For 17 palladium-doped crystals, the table gives the distance to the site's neighbours and change in volume per atom that SevenNet 0.13.0 yields at the SevenNet-0 level.

| crystal | crystal structure | defect | mean distance to neighbours (Å) | change in volume (%) |
|---|---|---|---|---|
| MgIn3Pt2 | R3m | Pd-doped, cell of 24 atoms | 2.79 | -0.1 |
| PtSi | Pnma | Pd-doped, cell of 32 atoms | 2.70 | -0.1 |
| Zn2NiCu | Pmmm | Pd-doped, −2.4% biaxial strain in the (010) plane, cell of 32 atoms | 2.66 | 1.4 |
| MnNi | CsCl type | Pd-doped, cell of 32 atoms | 2.61 | 1.7 |
| Cu | fcc | Pd-doped, cell of 27 atoms | 2.60 | 1.3 |
| Al4NiRu | R-3m | Pd-doped, cell of 24 atoms | 2.59 | 0.6 |
| Pt2Si3 | P6_3/mmc | Pd-doped, cell of 30 atoms | 2.59 | 0.8 |
| FeNi | P4/mmm | Pd-doped, cell of 32 atoms | 2.58 | 1.1 |
| AlCo | CsCl type | Pd-doped, cell of 32 atoms | 2.56 | 1.5 |
| AlNi6Cu | P4/mmm | Pd-doped, cell of 32 atoms | 2.55 | 1.1 |
| ZnSe | wurtzite | Pd-doped, cell of 36 atoms | 2.48 | 0.0 |
| NiPtSi | half-Heusler | Pd-doped, cell of 24 atoms | 2.41 | -0.1 |
| HfCoNiSi2 | I-4m2 | Pd-doped, cell of 25 atoms | 2.37 | 2.0 |
| IrO2 | P4_2/mnm | Pd-doped, cell of 24 atoms | 2.04 | 0.3 |
| SrTiO3 | I4/mcm | Pd-doped, cell of 40 atoms | 2.02 | 0.5 |
| Si2N2O | Cmc2_1 | Pd-doped, cell of 60 atoms | 1.97 | 1.4 |
| LiH | rock salt | Pd-doped, cell of 54 atoms | 1.91 | 2.8 |

In this table, the distance to the site's neighbours and the change in volume per atom show no clear relation. The mean change in volume per atom reaches 0.1 % among the 4 crystals that contain platinum and 1.2 % among the rest.